## Surface energy and mean nearest-neighbour distance of films with (100) faces that contain oxygen from calculation

Below are 8 films with (100) faces that contain oxygen. Their surface energy and mean nearest-neighbour distance come from PET-OMat-S calculations carried out in UPET.

```
crystal	crystal structure	film	surface energy (J/m²)	mean nearest-neighbour distance (Å)
CrO2(100)	P4_2/mnm	4.4 Å	1.19	1.84
MnSeO3(100)	Pnma	12.0 Å	0.48	1.83
HfO2(100)	P4_2/nmc	5.4 Å	1.76	2.06
HfNbO4(100)	Pmmn	7.1 Å	0.84	2.01
BAsO4(100)	I-4	9.0 Å	1.33	1.52
TiVO4(100)	I-4m2	7.5 Å	0.47	1.85
GaInO3(100)	C2/m	19.1 Å	0.39	1.93
PbO2(100)	rutile	7.5 Å	0.68	2.17
```

Of all entries, PbO2(100) has the largest mean nearest-neighbour distance (2.17 Å) and BAsO4(100) has the smallest (1.52 Å). The surface energy does not follow the mean nearest-neighbour distance in any clear way here.